Computed outward shift of the neighbours and maximum shift of a host atom across point defects in crystals that contain aluminium

The outward shift of the neighbours and maximum shift of a host atom of 7 point defects in crystals that contain aluminium were computed in CP2K at the PBE+D4 level and are listed here.

```
crystal,crystal structure,defect,mean outward shift of neighbours (Å),max. shift of a host atom (Å)
AlGaIn2Sb4,P3m1,"Sb-on-Ga antisite, cell of 32 atoms",0.225,0.273
AlGaInAs3,P3m1,"In-on-As antisite (next to 1 Al and 3 In), cell of 24 atoms",0.119,0.350
AlGa2Sb3,P3m1,"Ga vacancy (site 1 of 2), cell of 23 atoms",-0.339,0.366
Al4Bi2O9,Pbam,"O vacancy (site 3 of 4), cell of 29 atoms",-0.048,0.440
AlIn3SbN3,Pmm2,"Al-on-Sb antisite, cell of 32 atoms",-0.086,0.468
Al3Ga3Sb5P,P3m1,"Al vacancy (site 1 of 3), cell of 35 atoms",-0.065,0.734
AlGaInSb3,P3m1,"Al vacancy, cell of 23 atoms",-0.478,1.881
```

Of all entries, the Sb-on-Ga antisite in AlGaIn2Sb4 reaches the largest outward shift of the neighbours (0.225 Å) and the Al vacancy in AlGaInSb3 the smallest (-0.478 Å). In most pairs, the crystal with the larger outward shift of the neighbours has the smaller maximum shift of a host atom. Compare the Al vacancy in Al3Ga3Sb5P with the Ga vacancy in AlGa2Sb3: the outward shift of the neighbours is -0.065 Å against -0.339 Å, while the maximum shift of a host atom is 0.734 Å against 0.366 Å, so the Al vacancy in Al3Ga3Sb5P has the larger maximum shift of a host atom despite the larger outward shift of the neighbours.